### Point defects in crystals that contain selenium: change in volume per atom and density of states near the Fermi level

We calculated change in volume per atom and density of states near the Fermi level for 9 point defects in crystals that contain selenium with rev-vdW-DF2, running VASP. The values follow.

| crystal | crystal structure | defect | change in volume (%) | DOS within 0.4 eV of the Fermi level (states/eV per atom) |
|---|---|---|---|---|
| TaWTe2Se2 | P3m1 | Bi-doped, +2% biaxial strain in the (0001) plane, cell of 24 atoms | 1.87 | 0.42 |
| HfTaSnSe6 | P3m1 | Bi-doped, cell of 36 atoms | 1.09 | 0.35 |
| Pt2Se3S | P3m1 | 3.7% Br | 0.86 | 0.31 |
| TiWSe4 | P-6m2 | Nb-doped, cell of 24 atoms | 0.74 | 0.46 |
| NbMoSe4 | P-6m2 | 6.25% Cl | -0.48 | 0.30 |
| TaMoSe4 | P-6m2 | S-doped, cell of 24 atoms | -0.79 | 0.37 |
| Pt3Te2Se2S2 | P3m1 | N-doped, cell of 36 atoms | -1.62 | 0.32 |
| TaWSe2S2 | P3m1 | 25% P | -3.00 | 0.27 |
| PdSe2 | Pa-3 | 25% Co | -5.48 | 0.62 |

Across these crystals, change in volume per atom and density of states near the Fermi level appear unrelated. At the ends of the change in volume per atom range stand PdSe2 with 25% Co, with -5.48 %, and Bi-doped TaWTe2Se2, with 1.87 %.